The table holds 11 crystals that contain sulfur with their density, band gap and effective hole mass, all calculated with PBEsol using GPAW.

| crystal | structure | density (g/cm³) | band gap (eV) | hole mass (mₑ) |
|---|---|---|---|---|
| Li4SeS | R-3m | 2.32 | 2.838 | 0.62 |
| GeSnS4 | I-4 | 3.48 | 1.968 | 0.55 |
| Mg3CdSe3S | R3m | 3.68 | 2.024 | 0.45 |
| NaYSeS | Cm | 3.95 | 1.899 | 0.50 |
| LiNbS2 | P6_3/mmc | 4.41 | 0.652 | 0.59 |
| MnCd2S3 | Imm2 | 4.47 | 0.365 | 0.22 |
| ZnBeTeS | Cm | 4.78 | 1.628 | 0.31 |
| YScAg2S4 | Cmm2 | 5.04 | 0.983 | 0.56 |
| Cd4SeS3 | Pm | 5.10 | 0.848 | 0.27 |
| GaTlSeS | Fmmm | 6.62 | 0.300 | 0.50 |
| AuBiS2 | P-6m2 | 7.09 | 0.673 | 0.47 |

As a rough rule, a larger band gap comes with a lower density in these crystals. Compare YScAg2S4 and LiNbS2. The band gap of YScAg2S4 is larger (0.983 eV against 0.652 eV), and still its density is higher (5.04 g/cm³ against 4.41 g/cm³). Of all rows, AuBiS2 shows the highest density, at 7.09 g/cm³. The lowest density belongs to Li4SeS, at 2.32 g/cm³.

I should keep in mind that some of these crystals are only hypothetical. The calculations say nothing about whether they can be made.